The table lists the defect formation energy and density of states near the Fermi level of 14 point defects in crystals that contain silicon, calculated with PBE in GPAW 26.7.0.

\begin{tabular}{lrrrr}
\hline
crystal & crystal structure & defect & defect formation energy (eV) & DOS within 0.4 eV of the Fermi level (states/eV per atom) \\
\hline
CoNiSi4 & P4/mmm & Co vacancy, cell of 23 atoms & 3.03 & 0.262 \\
W2MoSi6 & Fmmm & Si vacancy (next to 3 Mo, 5 Si and 2 W), cell of 26 atoms & 2.63 & 0.348 \\
Ta2Si & I4/mcm & Ta-on-Si antisite, cell of 24 atoms & 2.23 & 0.736 \\
Si5Sn3 & R3m & Si vacancy (site 3 of 5), cell of 31 atoms & 1.78 & 0.089 \\
Pd3Pt3Si2Ge & P-62m & Si-on-Pd antisite, cell of 27 atoms & 1.62 & 0.298 \\
Sr5Si3 & I4/mcm & Si vacancy (8-fold site), cell of 31 atoms & 1.49 & 0.486 \\
Ti2TaNbSi4 & Pmmm & Ta vacancy, cell of 31 atoms & 1.46 & 0.600 \\
CoNi3Si8 & R-3m & Si vacancy (site 1 of 4), cell of 35 atoms & 1.07 & 0.254 \\
Si8GeC3 & Cm & C vacancy (site 2 of 3), cell of 35 atoms & 0.91 & 0.180 \\
Si2GeC & P-4m2 & Ge-on-Si antisite, −1\% biaxial strain in the (001) plane, cell of 32 atoms & 0.54 & 0.194 \\
Ta3Si4Ge2 & C2 & Ge-on-Si antisite (next to 2 Ge, 7 Si and 5 Ta), cell of 27 atoms & 0.39 & 0.314 \\
MoSiC2 & P-4m2 & F interstitial, +1\% biaxial strain in the (001) plane, cell of 33 atoms & 0.09 & 0.636 \\
WSiC2 & P6\_3mc & C vacancy (next to 1 Si and 3 W), cell of 31 atoms & -0.03 & 0.404 \\
Si7C & Amm2 & Si-on-C antisite, cell of 32 atoms & -1.94 & 0.085 \\
\hline
\end{tabular}

Of all entries, the Ta-on-Si antisite in Ta2Si has the highest density of states near the Fermi level, at 0.736 states/eV per atom, and the Si-on-C antisite in Si7C the lowest density of states near the Fermi level, at 0.085 states/eV per atom. We find no clear pattern between the density of states near the Fermi level and the defect formation energy in these crystals. If we average over the 3 crystals that contain tantalum, we obtain a density of states near the Fermi level of 0.550 states/eV per atom. The remaining crystals give 0.294 states/eV per atom.